Mean nearest-neighbour distance and density of crystals that contain silver

Each of the 14 crystals that contain silver in this table has its mean nearest-neighbour distance and density given, calculated with PBEsol in ABINIT 10.8.3.

| crystal | mean nearest-neighbour distance (Å) | density (g/cm³) |
|---|---|---|
| AgI (rock salt) | 3.00 | 7.231 |
| LiMgAgSn (F-43m) | 2.88 | 5.824 |
| MgAgSb (half-Heusler) | 2.80 | 6.210 |
| AgPt (P4/mmm) | 2.76 | 15.942 |
| Mg2AgPdSb2 (P-4m2) | 2.73 | 6.514 |
| AlAg (P2_13) | 2.64 | 6.847 |
| Ag3Ru7 (P-6m2) | 2.64 | 11.992 |
| Ag2Se (Pn-3m) | 2.43 | 5.566 |
| Cu2AgCl3 (I-4m2) | 2.34 | 4.590 |
| AgO (P4_2/mmc) | 2.12 | 7.180 |
| YAgO2 (P6_3/mmc) | 2.09 | 5.885 |
| GaAgO2 (P6_3/mmc) | 2.02 | 7.307 |
| Ag3PO4 (P-43n) | 1.85 | 6.526 |
| V2AgBiO7 (C2) | 1.81 | 5.378 |

The mean nearest-neighbour distance ranges from 1.81 Å for V2AgBiO7 up to 3.00 Å for AgI. Knowing the mean nearest-neighbour distance of a crystal in this table tells us little about its density.